Below are maximum atomic spin moment and distance to the site's neighbours of 8 niobium-doped crystals. All values were calculated with r2SCAN+D3(BJ)-ATM in the unnamed code.

| crystal | crystal structure | defect | max. spin moment of an atom (μB) | mean distance to neighbours (Å) |
|---|---|---|---|---|
| K3NaSe2O8 | P-3m1 | Nb-doped, cell of 42 atoms | 0.5 | 1.8437 |
| GeO2 | Pbcn | Nb-doped, cell of 24 atoms | 0.5 | 2.0141 |
| Ba2ZrSnO6 | Fm-3m | Nb-doped, cell of 40 atoms | 0.4 | 2.0469 |
| Ba2SnO4 | I4/mmm | Nb-doped, cell of 35 atoms | 0.5 | 2.0644 |
| SiN2 | Pa-3 | Nb-doped, cell of 48 atoms | 0.5 | 2.0762 |
| CuInS2 | I-42d | Nb-doped, cell of 32 atoms | 1.2 | 2.4185 |
| ZnS | wurtzite | Nb-doped, cell of 36 atoms | 1.7 | 2.4627 |
| AlAs | zinc blende | Nb-doped, cell of 54 atoms | 1.3 | 2.5427 |

Crystals with a larger maximum atomic spin moment mostly have a larger distance to the site's neighbours, with some exceptions. One exception: the maximum atomic spin moment of Nb-doped K3NaSe2O8 is larger than that of Nb-doped Ba2ZrSnO6, 0.5 μB against 0.4 μB, yet its distance to the site's neighbours, 1.8437 Å, is smaller than 2.0469 Å. Maximum atomic spin moment averages 0.5 μB over the 4 crystals that contain oxygen and 1.2 μB over the remaining ones. Maximum atomic spin moment is largest for Nb-doped ZnS (1.7 μB) and smallest for Nb-doped Ba2ZrSnO6 (0.4 μB).